# Project table of films with (11-20) faces with surface energy, minimum direct gap and electron affinity

For this entry we calculated the surface energy, minimum direct gap and electron affinity of 14 films with (11-20) faces, using PBE as implemented in Quantum ESPRESSO 7.5.

| crystal | crystal structure | film | surface energy (J/m²) | minimum direct gap (eV) | electron affinity (eV) |
|---|---|---|---|---|---|
| BaCaF4(11-20) | R-3m | 6.3 Å | 0.390 | 5.2 | 1.030 |
| Sr2IBrCl2(11-20) | R3m | 7.2 Å | 0.259 | 3.7 | 2.120 |
| LaYO3(11-20) | P3m1 | 9.5 Å | 1.040 | 3.0 | 1.333 |
| MgZn4SeS4(11-20) | R3m | 3.9 Å | 0.283 | 3.0 | 3.279 |
| LuYO3(11-20) | P-3m1 | 5.4 Å | 1.554 | 2.2 | 1.828 |
| ScAlN2(11-20) | P3m1 | 8.3 Å | 1.389 | 2.2 | 2.171 |
| Y2SeO2(11-20) | P-3m1 | 5.8 Å | 1.022 | 1.8 | 2.437 |
| BP(11-20) | wurtzite | 8.0 Å | 1.623 | 1.7 | 4.554 |
| Al2Ga3AsP4(11-20) | R3m | 7.9 Å | 0.744 | 1.6 | 4.155 |
| CuCl(11-20) | wurtzite | 7.7 Å | −0.002 | 1.4 | 3.684 |
| Ga5As4P(11-20) | R3m | 6.0 Å | 0.619 | 0.7 | 4.695 |
| AlGaIn2Sb4(11-20) | R3m | 6.8 Å | 0.412 | 0.5 | 4.455 |
| AlGa2SbAs2(11-20) | P3m1 | 6.3 Å | 0.548 | 0.5 | 4.674 |
| SrTiNi2Sb2(11-20) | R3m | 4.3 Å | 0.970 | 0.4 | 3.263 |

Where the electron affinity is larger, the minimum direct gap is usually smaller. For BP(11-20) and SrTiNi2Sb2(11-20) the rule breaks down. The electron affinity is 4.554 eV for BP(11-20) and 3.263 eV for SrTiNi2Sb2(11-20), while the minimum direct gap is 1.7 eV for BP(11-20) and 0.4 eV for SrTiNi2Sb2(11-20), so the minimum direct gap of BP(11-20) is larger.